# Silver-doped crystals that contain oxygen: calculated substitution energy, gap between filled and empty levels and change in volume per atom

This table contains 10 silver-doped crystals that contain oxygen. Their substitution energy, gap between filled and empty levels and change in volume per atom were computed in the unnamed code with PBEsol.

```
crystal      crystal structure                      defect  substitution energy (eV)  gap between filled and empty levels (eV)  change in volume (%)
LaYCuAuO4                P-6m2  Ag-doped, cell of 48 atoms                       0.6                                       2.3                  0.59
Cd3Cu2Sn3O8                 C2  Ag-doped, cell of 32 atoms                       1.3                                       0.0                  1.03
Zn5CdO6                   P3m1  Ag-doped, cell of 48 atoms                       3.8                                       0.0                  1.03
CaZnO2                    P3m1  Ag-doped, cell of 48 atoms                       6.3                                       0.0                 -0.48
MgMoO4                    C2/m  Ag-doped, cell of 24 atoms                       6.6                                       0.1                  3.31
GeO2                  P4_12_12  Ag-doped, cell of 24 atoms                       7.5                                       0.0                  4.17
CaSO4                     Cmcm  Ag-doped, cell of 48 atoms                       8.6                                       0.3                 -0.24
LaAlO3                    R-3c  Ag-doped, cell of 40 atoms                       9.8                                       0.6                  3.49
SrTiO3                  I4/mcm  Ag-doped, cell of 40 atoms                      11.0                                       0.0                  1.08
HfTiO4                   F-43m  Ag-doped, cell of 24 atoms                      13.6                                       0.2                  0.71
```

The change in volume per atom does not follow the gap between filled and empty levels in any clear way here. Only neutral defects are treated, and the energies are stated for exchange of atoms with the pure elements.